The table below gives calculated maximum shift of a host atom, outward shift of the neighbours and defect formation energy for 12 aluminium vacancies, obtained with PBEsol as implemented in VASP 6.6.1.

| crystal | crystal structure | defect | max. shift of a host atom (Å) | mean outward shift of neighbours (Å) | defect formation energy (eV) |
|---|---|---|---|---|---|
| Al5InAs6 | P3m1 | Al vacancy (site 3 of 5), cell of 47 atoms | 0.293 | -0.138 | 3.80 |
| TaAl10Cu | R-3 | Al vacancy (next to 9 Al and 3 Cu), cell of 35 atoms | 0.157 | -0.024 | 0.32 |
| TiAlRu2 | Heusler | Al vacancy, cell of 31 atoms | 0.018 | -0.018 | 5.06 |
| Al2PN | R-3m | Al vacancy, cell of 27 atoms | 0.784 | -0.066 | -1.18 |
| TiAl | WC type | Al vacancy, cell of 35 atoms | 0.018 | 0.010 | 2.50 |
| CaAlAs | P3m1 | Al vacancy, cell of 26 atoms | 0.689 | -0.202 | 0.30 |
| Al2InAsP2 | P3m1 | Al vacancy (next to 1 As and 3 P), cell of 23 atoms | 0.306 | -0.062 | 4.54 |
| AlGa2Sb2P | P3m1 | Al vacancy, cell of 23 atoms | 0.377 | -0.371 | 1.81 |
| Ti2AlMo | Heusler | Al vacancy, cell of 31 atoms | 0.129 | -0.129 | 3.00 |
| Ti3Al8Mo | Imm2 | Al vacancy (site 4 of 8), cell of 23 atoms | 0.252 | -0.044 | 2.25 |
| ZnAl2S4 | spinel | Al vacancy, cell of 27 atoms | 0.181 | 0.070 | 6.35 |
| Al2Ga3InP6 | P-4m2 | Al vacancy, cell of 23 atoms | 0.186 | -0.060 | 4.81 |

As a rule, though not without exception, a larger outward shift of the neighbours is accompanied by a smaller maximum shift of a host atom in this set. One counter-example is the Al vacancy in Ti3Al8Mo, whose outward shift of the neighbours of -0.044 Å is larger than the -0.129 Å of the Al vacancy in Ti2AlMo. Even so, its maximum shift of a host atom is larger, at 0.252 Å compared with 0.129 Å. Across the set, outward shift of the neighbours ranges from -0.371 Å for the Al vacancy in AlGa2Sb2P to 0.070 Å for the Al vacancy in ZnAl2S4.